The table below gives the change in volume per atom, distance to the site's neighbours and substitution energy of 6 point defects in crystals that contain tellurium, calculated with PBE+D3(BJ) in VASP.

| crystal | crystal structure | defect | change in volume (%) | mean distance to neighbours (Å) | substitution energy (eV) |
|---|---|---|---|---|---|
| ScSbTeSe2 | R3m | I-doped, cell of 35 atoms | 1.21 | 3.14 | 0.959 |
| HfTeS | P3m1 | Bi-doped, cell of 27 atoms | −0.44 | 3.06 | 1.345 |
| MoTeS | P-3m1 | Bi-doped, cell of 24 atoms | 0.28 | 2.86 | 1.048 |
| Sb2Te2S | R3m | Se-doped, cell of 35 atoms | 0.63 | 2.85 | 0.057 |
| Pt3Te4 | R-3m | Cl-doped, cell of 28 atoms | −0.49 | 2.69 | 0.461 |
| PtTeSe | P3m1 | S-doped, cell of 27 atoms | −0.74 | 2.50 | 0.016 |

Of the crystals listed, I-doped ScSbTeSe2 has the largest distance to the site's neighbours, at 3.14 Å, and S-doped PtTeSe the smallest distance to the site's neighbours, at 2.50 Å. Taken as a whole, the table suggests that a higher substitution energy usually accompanies a larger distance to the site's neighbours. I-doped ScSbTeSe2 and Bi-doped HfTeS illustrate an exception: the distance to the site's neighbours of I-doped ScSbTeSe2 (3.14 Å) is larger than that of Bi-doped HfTeS (3.06 Å), but the substitution energy of I-doped ScSbTeSe2 (0.959 eV) is lower than that of Bi-doped HfTeS (1.345 eV). A near match in distance to the site's neighbours, 2.86 Å for Bi-doped MoTeS and 2.85 Å for Se-doped Sb2Te2S, does not carry over to the substitution energy, which is 1.048 eV and 0.057 eV respectively.